This table covers 13 crystals of two elements. Their volume per atom and minimum direct gap were calculated with PBE+D3 using CP2K 2026.2.

| crystal | structure | volume per atom (Å³) | minimum direct gap (eV) |
|---|---|---|---|
| SO2 | Pmc2_1 | 15.0 | 4.20 |
| RbCl | rock salt | 38.4 | 4.74 |
| GaAs | zinc blende | 23.5 | 0.21 |
| TeO2 | Pmc2_1 | 15.9 | 2.66 |
| GeO2 | I4_1/amd | 10.9 | 2.31 |
| In2O3 | R-3 | 14.0 | 1.00 |
| Ag2S | Pn-3m | 26.3 | 1.52 |
| InP | zinc blende | 26.2 | 0.48 |
| Li3Sb | Fm-3m | 16.6 | 2.63 |
| GeO2 | P4_12_12 | 14.9 | 3.16 |
| LiF | rock salt | 8.0 | 9.23 |
| SnO2 | R32 | 26.3 | 2.08 |
| SnO2 | P4_2/mnm | 12.7 | 0.40 |

The minimum direct gap ranges from 0.21 eV for GaAs to 9.23 eV for LiF. Sorting the table by minimum direct gap does not bring the volumes per atom into any clear order.